## The volume per atom and lattice parameter c of crystals with the wurtzite structure

We consider here 12 crystals with the wurtzite structure, whose volume per atom and lattice parameter c were computed with PBE+D3(BJ) in GPAW 26.7.0 and are listed in the table that follows.

| crystal | volume per atom (Å³) | c (Å) |
|---|---|---|
| CdS | 24.95 | 6.74 |
| CuI | 27.03 | 6.98 |
| ZnS | 19.41 | 6.23 |
| ScSe | 25.86 | 7.72 |
| HgS | 26.09 | 6.85 |
| CuO | 11.39 | 5.41 |
| AlSb | 29.01 | 7.14 |
| HgTe | 35.02 | 7.59 |
| GaN | 11.95 | 5.27 |
| CuSe | 19.95 | 6.62 |
| GaP | 20.65 | 6.38 |
| CuF | 11.49 | 6.85 |

On the whole, crystals with a larger lattice parameter c also have a larger volume per atom, though the tendency is not without exceptions. The tendency does not hold for CuF and GaP. Although the lattice parameter c of CuF is larger (6.85 Å as against 6.38 Å), its volume per atom of 11.49 Å³ is smaller than the 20.65 Å³ of GaP. The volume per atom ranges from 11.39 Å³ for CuO to 35.02 Å³ for HgTe.